The table lists the ionisation energy and electron affinity of 7 films with (100) faces. All values were calculated with PBEsol in PySCF 2.15.1. The geometries used here come from an earlier relaxation with PBE.

| crystal | crystal structure | film | ionisation energy (eV) | electron affinity (eV) |
|---|---|---|---|---|
| In6BiSb2AsP2(100) | – | 9 Å, Bi at the surface | 4.250 | 4.06 |
| LaSbTe(100) | P4/nmm | 8.8 Å | 4.486 | 4.35 |
| In3SbAsP(100) | – | 9 Å, As at the surface | 4.722 | 4.20 |
| AlGa2SbP2(100) | I-4m2 | 4.1 Å | 4.840 | 3.95 |
| In2AsP(100) | Pmn2_1 | 8.6 Å | 5.024 | 4.05 |
| Al3SbAs2(100) | I-4m2 | 4.2 Å | 5.064 | 3.67 |
| BaBrCl(100) | P4/nmm | 4.9 Å | 7.646 | 2.58 |

The highest ionisation energy here is 7.646 eV, for BaBrCl(100). The lowest is 4.250 eV, for In6BiSb2AsP2(100). In this table, the electron affinity tends to be smaller where the ionisation energy is higher. Compare LaSbTe(100) with In6BiSb2AsP2(100). The ionisation energy of LaSbTe(100) is higher, at 4.486 eV versus 4.250 eV. Its electron affinity, at 4.35 eV versus 4.06 eV, is larger all the same.